Calculations with PET-OMat-S in UPET 0.3.1 give the mean nearest-neighbour distance and density of the 14 crystals that contain niobium shown in the table. Calculations of this kind do not show whether all of these crystals can be made, and some exist only on paper.

| crystal | structure | mean nearest-neighbour distance (Å) | density (g/cm³) |
|---|---|---|---|
| ZrNb2SiO8 | Pmm2 | 1.98 | 5.5 |
| ZrTa2NbSi4 | Pmmm | 2.62 | 8.3 |
| Nb2O5 | Pmm2 | 1.94 | 4.8 |
| HfNb2C3 | Immm | 2.27 | 9.4 |
| NbGaRhRu | P4mm | 2.65 | 10.1 |
| NbV4MoC6 | P-6m2 | 2.13 | 6.5 |
| Ti2Ta2NbC5 | R3m | 2.20 | 9.3 |
| TaNb7C2N2 | Pm | 2.19 | 8.7 |
| K3TaNb2O9 | P4/mmm | 2.19 | 5.2 |
| NbMnC2 | Amm2 | 1.90 | 7.4 |
| Nb5Mo3 | R32 | 2.66 | 8.8 |
| HfTiNb2O8 | Cmm2 | 2.04 | 6.2 |
| Ta2Nb2VC5 | Imm2 | 2.19 | 10.0 |
| K2Li8TaNbO10 | P1 | 2.01 | 3.8 |

Density and mean nearest-neighbour distance tend to rise together, a higher density mostly going with a larger mean nearest-neighbour distance. NbMnC2 departs from this: its density is higher than that of K3TaNb2O9 (7.4 g/cm³ against 5.2 g/cm³), yet its mean nearest-neighbour distance is smaller (1.90 Å against 2.19 Å). Among these crystals the density is highest for NbGaRhRu (10.1 g/cm³) and lowest for K2Li8TaNbO10 (3.8 g/cm³). The mean density is 5.1 g/cm³ for the 5 crystals that contain oxygen and 8.7 g/cm³ for the remainder. The density of TaNb7C2N2 (8.7 g/cm³) is close to that of Nb5Mo3 (8.8 g/cm³), while the mean nearest-neighbour distance is 2.19 Å and 2.66 Å respectively.